Films that contain ruthenium: work function, mean nearest-neighbour distance and surface energy

In this experiment 11 films that contain ruthenium were calculated with PBE in Quantum ESPRESSO 7.5, and their work function, mean nearest-neighbour distance and surface energy are set out below.

```
crystal         crystal structure    film  work function (eV)  mean nearest-neighbour distance (Å)  surface energy (J/m²)
Pt4Ru(110)                 I4/mmm   5.9 Å               5.473                                2.697                    2.1
RhRu3(001)                   Cmcm   8.6 Å               5.070                                2.595                    2.5
AlRu(110)               CsCl type  10.6 Å               4.731                                2.588                    2.3
V2CoRuSi2(100)             Pmn2_1   5.5 Å               4.689                                2.323                    2.6
RuWN(100)                  P4/nmm   7.1 Å               4.586                                2.202                    2.6
NbAlRu2(110)               P4/mmm  11.0 Å               4.581                                2.611                    2.2
NiRuGe2(110)               P4/mmm   6.5 Å               4.554                                2.537                    0.8
ZrCrRu2(110)               P4/mmm   6.7 Å               4.256                                2.606                    2.0
ZrRuN2(11-20)                R-3m   5.0 Å               4.038                                2.139                    2.8
In3Ru(001)               P4_2/mnm   3.7 Å               4.009                                2.718                    1.1
ScRu(110)               CsCl type   9.1 Å               3.989                                2.723                    1.9
```

The mean nearest-neighbour distance and the surface energy broadly run against each other: crystals whose mean nearest-neighbour distance is larger mostly have a lower surface energy. A departure from this is found for Pt4Ru(110) and NiRuGe2(110). Although the mean nearest-neighbour distance of Pt4Ru(110) is larger (2.697 Å versus 2.537 Å), its surface energy is higher (2.1 J/m² versus 0.8 J/m²). No crystal in the table exceeds ScRu(110) in mean nearest-neighbour distance (2.723 Å), and none falls below ZrRuN2(11-20) (2.139 Å).